## Calculated density, band gap and volume per atom for crystals that contain gallium

For 7 crystals that contain gallium, the density, band gap and volume per atom were calculated with optB88-vdW in Quantum ESPRESSO 7.5, and the results are collected below. Unlike the other columns, the mean atomic mass is not calculated but taken from the chemical formula.

| crystal | density (g/cm³) | mean atomic mass (u) | band gap (eV) | volume per atom (Å³) |
|---|---|---|---|---|
| NbGaCl6 (R-3) | 2.9 | 46.92 | 1.186 | 26.7 |
| AlGaC (half-Heusler) | 4.3 | 36.24 | 0.000 | 14.2 |
| NbGaBr6 (R-3) | 4.3 | 80.26 | 0.644 | 30.9 |
| ScGaSb2 (P3m1) | 4.5 | 89.55 | 0.449 | 32.9 |
| LiGaTe2 (R3m) | 4.6 | 82.97 | 0.000 | 30.1 |
| GaInSb2 (P3m1) | 5.4 | 107.02 | 0.000 | 32.9 |
| Li2GaPd (F-43m) | 5.6 | 47.51 | 0.000 | 14.1 |

The comparison of NbGaCl6 with Li2GaPd shows that a similar mean atomic mass (46.92 u and 47.51 u) does not imply a similar volume per atom (26.7 Å³ and 14.1 Å³). On the whole, the volume per atom is larger where the mean atomic mass is higher, although the rule is not strict. One exception is LiGaTe2, which has a higher mean atomic mass than NbGaBr6 (82.97 u against 80.26 u) but a smaller volume per atom (30.1 Å³ against 30.9 Å³).